**Point defects in crystals that contain chlorine: defect formation energy and density of states near the Fermi level**

This table collects calculated defect formation energy and density of states near the Fermi level for 7 point defects in crystals that contain chlorine, obtained with PBEsol in the unnamed code.

| crystal | crystal structure | defect | defect formation energy (eV) | DOS within 0.4 eV of the Fermi level (states/eV per atom) |
|---|---|---|---|---|
| Sc7Cl10 | C2/m | Sc vacancy (site 3 of 4), cell of 50 atoms | −2.766 | 0.582 |
| ScCu2N2Cl | P-6m2 | Cl-on-N antisite, cell of 24 atoms | −1.866 | 0.678 |
| Rb2SbCl6 | Fm-3m | Cl vacancy, cell of 35 atoms | 0.974 | 0.208 |
| Zn3CrAs2Cl2 | Cmm2 | As vacancy, cell of 31 atoms | 1.610 | 0.217 |
| Li2FeCl4 | Cmmm | Fe-on-Li antisite, cell of 28 atoms | 3.511 | 0.440 |
| Cs2HgGeCl6 | Amm2 | Cs vacancy, cell of 29 atoms | 4.062 | 0.109 |
| VClO | – | O vacancy, sheet, cell of 23 atoms | 4.990 | 0.792 |

Comparing the density of states near the Fermi level with the defect formation energy across the table reveals no clear pattern. The O vacancy in VClO has the highest density of states near the Fermi level in the table, 0.792 states/eV per atom, and the Cs vacancy in Cs2HgGeCl6 has the lowest, 0.109 states/eV per atom. Each defect is neutral, and its energy is calculated for atoms exchanged with the pure elements.